Crystals of three elements: mean nearest-neighbour distance, band gap and density

Calculated mean nearest-neighbour distance, band gap and density (method AM05, code SIESTA) are tabulated for 17 crystals of three elements. Mean atomic masses are taken from the chemical formula, not calculated.

| crystal | structure | mean nearest-neighbour distance (Å) | band gap (eV) | density (g/cm³) | mean atomic mass (u) |
|---|---|---|---|---|---|
| TaTeS | F-43m | 2.57 | 0.0 | 7.9 | 113.5 |
| Cu5AuSn6 | P-3m1 | 2.60 | 0.0 | 8.9 | 102.2 |
| In5As4P | Cm | 2.62 | 0.0 | 5.3 | 90.5 |
| TaMoC2 | P4/mmm | 2.19 | 0.0 | 11.8 | 75.2 |
| Zn4Se3S | P-43m | 2.40 | 1.6 | 5.0 | 66.3 |
| CaFe2As2 | I4/mmm | 2.45 | 0.0 | 6.3 | 60.3 |
| CsLi3Br4 | Pm-3m | 3.18 | 3.3 | 3.0 | 59.2 |
| AlWS4 | Cmmm | 2.35 | 0.0 | 5.0 | 56.5 |
| Na6CdSn2 | C2/m | 3.05 | 0.0 | 3.1 | 54.2 |
| YCuO2 | R-3m | 1.93 | 2.7 | 5.0 | 46.1 |
| TiNiSi | Pnma | 2.38 | 0.0 | 5.8 | 44.9 |
| Li2CuGe | F-43m | 2.56 | 0.0 | 4.8 | 37.5 |
| ZrTiO4 | Pmma | 1.98 | 2.0 | 4.4 | 33.8 |
| MgZn2O3 | I-4m2 | 1.98 | 1.6 | 4.7 | 33.8 |
| TiGeO4 | Pmmm | 1.92 | 1.2 | 5.1 | 30.7 |
| Na2NiO2 | I4/mmm | 1.95 | 0.7 | 2.4 | 27.3 |
| LiHS | Pcca | 1.76 | 3.4 | 1.4 | 13.3 |

Crystals with a higher mean atomic mass tend to have a larger mean nearest-neighbour distance as well. Compare TaMoC2 and Na6CdSn2: mean atomic mass 75.2 u and 54.2 u, mean nearest-neighbour distance 2.19 Å and 3.05 Å. Despite the higher mean atomic mass, TaMoC2 has the smaller mean nearest-neighbour distance. With almost equal mean atomic masses, 60.3 u and 59.2 u, CaFe2As2 and CsLi3Br4 still differ clearly in mean nearest-neighbour distance: 2.45 Å against 3.18 Å. Of all entries, the mean nearest-neighbour distance is largest for CsLi3Br4, at 3.18 Å, and smallest for LiHS, at 1.76 Å.